# Point defects in crystals that contain cobalt and their calculated change in volume per atom, distance to the site's neighbours, density of states near the Fermi level and maximum atomic spin moment

For 14 point defects in crystals that contain cobalt, the change in volume per atom, distance to the site's neighbours, density of states near the Fermi level and maximum atomic spin moment given here were obtained from PBEsol calculations carried out with the unnamed plane-wave code.

```json
[
  {"crystal": "Ca2Co2O5", "crystal structure": "Pbam", "defect": "Zn-doped, cell of 36 atoms", "change in volume (%)": 1.3, "mean distance to neighbours (Å)": 1.9661, "DOS within 0.4 eV of the Fermi level (states/eV per atom)": 0.555, "max. spin moment of an atom (μB)": 1.703},
  {"crystal": "ThCo2Si2", "crystal structure": "I4/mmm", "defect": "Ga-doped, cell of 25 atoms", "change in volume (%)": 0.6, "mean distance to neighbours (Å)": 2.4171, "DOS within 0.4 eV of the Fermi level (states/eV per atom)": 0.779, "max. spin moment of an atom (μB)": 0.435},
  {"crystal": "Co3Ni4Cu3", "crystal structure": "P3m1", "defect": "16.7% Fe", "change in volume (%)": 0.3, "mean distance to neighbours (Å)": 2.4613, "DOS within 0.4 eV of the Fermi level (states/eV per atom)": 0.929, "max. spin moment of an atom (μB)": 2.384},
  {"crystal": "Co", "crystal structure": "hcp", "defect": "4.17% Ge", "change in volume (%)": 0.8, "mean distance to neighbours (Å)": 2.4847, "DOS within 0.4 eV of the Fermi level (states/eV per atom)": 1.015, "max. spin moment of an atom (μB)": 1.619},
  {"crystal": "GaCo", "crystal structure": "CsCl type", "defect": "Sn-doped, cell of 32 atoms", "change in volume (%)": 2.0, "mean distance to neighbours (Å)": 2.5248, "DOS within 0.4 eV of the Fermi level (states/eV per atom)": 0.610, "max. spin moment of an atom (μB)": 0.219},
  {"crystal": "Co3Si", "crystal structure": "P6_3/mmc", "defect": "Sn-doped, cell of 24 atoms", "change in volume (%)": 5.3, "mean distance to neighbours (Å)": 2.5469, "DOS within 0.4 eV of the Fermi level (states/eV per atom)": 1.379, "max. spin moment of an atom (μB)": 1.071},
  {"crystal": "Co3Rh", "crystal structure": "Cu3Au type", "defect": "Nb-doped, cell of 32 atoms", "change in volume (%)": 0.2, "mean distance to neighbours (Å)": 2.5482, "DOS within 0.4 eV of the Fermi level (states/eV per atom)": 1.345, "max. spin moment of an atom (μB)": 1.635},
  {"crystal": "Co2NiPt", "crystal structure": "Pmmm", "defect": "25% Zn", "change in volume (%)": -1.5, "mean distance to neighbours (Å)": 2.5651, "DOS within 0.4 eV of the Fermi level (states/eV per atom)": 1.172, "max. spin moment of an atom (μB)": 1.704},
  {"crystal": "CoSi", "crystal structure": "CsCl type", "defect": "3.12% In", "change in volume (%)": 2.2, "mean distance to neighbours (Å)": 2.5827, "DOS within 0.4 eV of the Fermi level (states/eV per atom)": 0.715, "max. spin moment of an atom (μB)": 0.512},
  {"crystal": "Fe7Co4Ni3", "crystal structure": "P4/mmm", "defect": "14.3% Cu", "change in volume (%)": -0.1, "mean distance to neighbours (Å)": 2.5902, "DOS within 0.4 eV of the Fermi level (states/eV per atom)": 0.919, "max. spin moment of an atom (μB)": 2.760},
  {"crystal": "Mn2CoNiP2", "crystal structure": "P2_1/m", "defect": "12.5% Fe", "change in volume (%)": -0.4, "mean distance to neighbours (Å)": 2.5910, "DOS within 0.4 eV of the Fermi level (states/eV per atom)": 0.611, "max. spin moment of an atom (μB)": 2.397},
  {"crystal": "AlCoCuRu", "crystal structure": "I-4m2", "defect": "Ga-doped, cell of 32 atoms", "change in volume (%)": 0.7, "mean distance to neighbours (Å)": 2.6111, "DOS within 0.4 eV of the Fermi level (states/eV per atom)": 0.999, "max. spin moment of an atom (μB)": 1.256},
  {"crystal": "Co2Cu4Pt", "crystal structure": "R3m", "defect": "25% Ag, −3.6% biaxial strain in the (0001) plane", "change in volume (%)": 3.7, "mean distance to neighbours (Å)": 2.6193, "DOS within 0.4 eV of the Fermi level (states/eV per atom)": 0.745, "max. spin moment of an atom (μB)": 1.699},
  {"crystal": "CoRh", "crystal structure": "WC type", "defect": "8.33% Ni, +2% biaxial strain in the (0001) plane", "change in volume (%)": 0.0, "mean distance to neighbours (Å)": 2.6201, "DOS within 0.4 eV of the Fermi level (states/eV per atom)": 1.243, "max. spin moment of an atom (μB)": 1.952}
]
```

The change in volume per atom and the density of states near the Fermi level show no clear relation to each other in this table. Of all the crystals in the table, Sn-doped Co3Si shows the highest density of states near the Fermi level (1.379 states/eV per atom) and Zn-doped Ca2Co2O5 the lowest (0.555 states/eV per atom).